# Calculated band gaps of crystals of four elements

For 13 crystals of four elements, the band gaps were calculated with PBE+U using VASP. The results are tabulated below. Structure relaxation had been done earlier with r2SCAN. The mean atomic mass column followed directly from each formula and was not calculated.

\begin{tabular}{lrrr}
\hline
crystal & structure & mean atomic mass (u) & band gap (eV) \\
\hline
SrCaHf2O6 & P4/mmm & 58.1 & 3.732 \\
SrCaZr2O6 & P4/mmm & 40.6 & 3.345 \\
SrCaTi2O6 & P4/mmm & 31.9 & 2.453 \\
Ba2SrTi3O9 & Pmm2 & 43.3 & 2.373 \\
La2Mn2Se2O3 & I4/mmm & 66.0 & 1.923 \\
SrTiAl2O6 & I-42m & 28.5 & 1.919 \\
La2FeBiO6 & R-3 & 63.9 & 1.500 \\
LaHfNO2 & Pmma & 72.7 & 1.394 \\
Zn5HgSe2S4 & Cm & 67.8 & 1.029 \\
Zn3Cd2HgS6 & P3m1 & 67.8 & 0.956 \\
MnGaS2I & P2/m & 63.1 & 0.811 \\
SrCaNb2O6 & P4/mmm & 41.0 & 0.000 \\
SrNbAl2O6 & I-42m & 33.0 & 0.000 \\
\hline
\end{tabular}

The series SrCaTi2O6 2.453 eV, SrCaZr2O6 3.345 eV, SrCaHf2O6 3.732 eV differed in one element only, taken down a group, and the band gap grew at each step. No clear relation between the mean atomic mass and the band gap appeared in this table. The mean band gap was 2.383 eV for the 4 crystals that contain calcium and 1.323 eV for all other entries.

Not all of these crystals are necessarily obtainable in practice, and some are purely hypothetical. Calculations of this kind did not settle that question.